# Tabulated Fermi velocity and mean nearest-neighbour distance for crystals that contain bismuth

In the table that follows, 8 crystals that contain bismuth are listed together with their Fermi velocity and mean nearest-neighbour distance, as calculated with PBEsol in VASP 6.6.1.

```json
[
  {"crystal": "Cu3Bi", "structure": "Fm-3m", "mean Fermi velocity (×10⁵ m/s)": 7.8, "mean nearest-neighbour distance (Å)": 2.7277},
  {"crystal": "PbBi", "structure": "CsCl type", "mean Fermi velocity (×10⁵ m/s)": 11.7, "mean nearest-neighbour distance (Å)": 3.3973},
  {"crystal": "PbBi", "structure": "WC type", "mean Fermi velocity (×10⁵ m/s)": 11.5, "mean nearest-neighbour distance (Å)": 3.4165},
  {"crystal": "Au3Bi", "structure": "Fm-3m", "mean Fermi velocity (×10⁵ m/s)": 10.6, "mean nearest-neighbour distance (Å)": 2.9587},
  {"crystal": "GaBi", "structure": "R-3m", "mean Fermi velocity (×10⁵ m/s)": 11.7, "mean nearest-neighbour distance (Å)": 3.2194},
  {"crystal": "InBi", "structure": "R-3m", "mean Fermi velocity (×10⁵ m/s)": 11.3, "mean nearest-neighbour distance (Å)": 3.4070},
  {"crystal": "LiPd2Bi", "structure": "Heusler", "mean Fermi velocity (×10⁵ m/s)": 6.7, "mean nearest-neighbour distance (Å)": 2.7927},
  {"crystal": "AuBiSe2", "structure": "R-3m", "mean Fermi velocity (×10⁵ m/s)": 7.1, "mean nearest-neighbour distance (Å)": 2.8158}
]
```

The mean nearest-neighbour distance ranges from 2.7277 Å for Cu3Bi to 3.4165 Å for PbBi (WC type). As a rule, though not without exceptions, the crystals with the larger mean nearest-neighbour distances are also those with the higher Fermi velocities. An exception is provided by InBi and GaBi. The mean nearest-neighbour distance is larger for InBi, at 3.4070 Å compared with 3.2194 Å, yet the Fermi velocity of InBi is lower, at 11.3 ×10⁵ m/s compared with 11.7 ×10⁵ m/s.